The table lists the band gap and effective electron mass of 8 crystals with the rock-salt structure, calculated with WC in Elk. Before these calculations, all structures had been relaxed with PBEsol. Of the quantities shown, the mean atomic mass is the one set by the formula alone.

| crystal | band gap (eV) | mean atomic mass (u) | electron mass (mₑ) |
|---|---|---|---|
| LiF | 9.1 | 12.97 | 0.9 |
| LiCl | 6.3 | 21.20 | 0.5 |
| RbF | 5.7 | 52.23 | 0.5 |
| CaS | 2.2 | 36.07 | 0.4 |
| BaSe | 1.9 | 108.15 | 0.4 |
| SrTe | 1.6 | 107.61 | 0.3 |
| PbTe | 0.6 | 167.40 | 0.1 |
| AgBr | 0.5 | 93.89 | 0.2 |

The effective electron mass ranges from 0.1 mₑ for PbTe to 0.9 mₑ for LiF. Crystals with a larger effective electron mass mostly have a larger band gap as well. Compare AgBr with PbTe: the effective electron mass is 0.2 mₑ against 0.1 mₑ, while the band gap is 0.5 eV against 0.6 eV, so AgBr has the smaller band gap despite the larger effective electron mass.